**Calculated elastic constant C12 and elastic constant C11 of crystals of space group Im-3m**

Using MACE-MPA-0 in MACE 0.3.16, I worked out the elastic constant C12 and elastic constant C11 for 12 crystals of space group Im-3m, and these calculated values make up the table below.

```
crystal    C12 (GPa)  C11 (GPa)
Ga4Co          58.78        147
Al5Co3        137.04        195
NiCu7         137.63        127
Ti3AlNi4      139.07        147
Mn3AlCo4      140.65        273
Fe7W          172.29        276
Ti3AlRh4      178.88        171
Mn3FeRu12     182.67        400
TaW7          245.92        577
NiRh7         266.19         67
CoRu7         309.95         58
NiRu7         318.37         78
```

Knowing the elastic constant C11 of a crystal in this table does not say much about its elastic constant C12. Taking the 4 crystals that contain nickel on their own gives a mean elastic constant C11 of 105 GPa, while the rest of the table averages 262 GPa. The elastic constant C11 is highest for TaW7, at 577 GPa, and lowest for CoRu7, at 58 GPa.